Point defects in crystals that contain gallium: substitution energy and maximum gap near the Fermi level

Each row of the table is one of 14 point defects in crystals that contain gallium. The columns give the substitution energy and maximum gap near the Fermi level from PBEsol calculations. VASP 6.6.1 was used for all of them.

| crystal | crystal structure | defect | substitution energy (eV) | max. gap near the Fermi level (eV) |
|---|---|---|---|---|
| GaN | Cmc2_1 | Sn-doped, −1.2% biaxial strain in the (11-20) plane, cell of 32 atoms | 3.206 | 1.64 |
| Zn2Al3GaO8 | R-3m | Cu-doped, cell of 28 atoms | 2.671 | 2.46 |
| YSc2Ga2N5 | R-3m | Cd-doped, cell of 30 atoms | 2.574 | 1.06 |
| Ga2InN3 | Cm | Cd-doped, cell of 24 atoms | 2.096 | 0.56 |
| Ga2In3N5 | Cm | Pb-doped, cell of 30 atoms | 1.945 | 0.37 |
| Y2AlGaO6 | R3 | Hf-doped, cell of 40 atoms | 1.880 | 3.92 |
| Al4GaAs5 | R3m | Ge-doped, cell of 30 atoms | 1.788 | 0.91 |
| AlGaCl6 | – | Pb-doped, sheet, cell of 32 atoms | 1.672 | 2.57 |
| AlGa2As3 | P3m1 | Ge-doped, cell of 24 atoms | 1.525 | 0.50 |
| Al3Ga2InP6 | Cm | Zn-doped, cell of 36 atoms | 1.094 | 1.33 |
| AlGaIn2S6 | R3 | Sn-doped, cell of 30 atoms | 0.847 | 0.64 |
| Al4Ga4As5P3 | Pm | S-doped, cell of 32 atoms | 0.198 | 0.61 |
| ScGaInN3 | P3m1 | Al-doped, cell of 24 atoms | -1.995 | 1.61 |
| Sc2GaN3 | P-3m1 | Al-doped, cell of 24 atoms | -2.148 | 0.59 |

In this table, knowing the maximum gap near the Fermi level of a crystal tells us little about its substitution energy.

We treat only neutral defects. The energies assume atoms come from or go to the pure elements.